We calculated the formation energy, minimum optical phonon frequency and density of 11 crystals that contain titanium with MACE-MPA-0, using MACE, and collected the results in the table below.

| crystal | structure | formation energy (eV/atom) | min. optical phonon at Γ (cm⁻¹) | density (g/cm³) |
|---|---|---|---|---|
| TiSnSe4 | I-4m2 | -0.50 | -93.7 | 4.584 |
| Hf5TiC2N4 | P-3m1 | -1.53 | 67.7 | 12.164 |
| TiRu6Si3Ge3 | P3m1 | -0.28 | -129.2 | 8.179 |
| SrHfTi2O6 | P4/mmm | -2.88 | -179.3 | 6.450 |
| TiO2 | P3_121 | -3.18 | 74.7 | 2.241 |
| Ti3TlC | Pm-3m | -0.45 | 92.8 | 7.889 |
| Ti3InN | Pm-3m | -0.91 | 131.9 | 6.060 |
| TiMoGe | I4/mmm | -0.46 | 111.2 | 7.555 |
| TiNbO4 | P2_1/c | -2.88 | -63.8 | 4.904 |
| Sr2HfTiO6 | I4/m | -3.41 | -40.0 | 6.315 |
| Ti5C2N3 | R-3m | -1.44 | 132.0 | 5.157 |

The extremes of the minimum optical phonon frequency were 132.0 cm⁻¹ for Ti5C2N3 and -179.3 cm⁻¹ for SrHfTi2O6. We found no systematic connection between the formation energy and the minimum optical phonon frequency here. The 3 crystals that contain nitrogen had a mean minimum optical phonon frequency of 110.5 cm⁻¹, compared with -28.4 cm⁻¹ for the others. Phonon frequencies were tabulated with imaginary values shown as negative. A negative value was read as evidence that the structure was unstable in this form.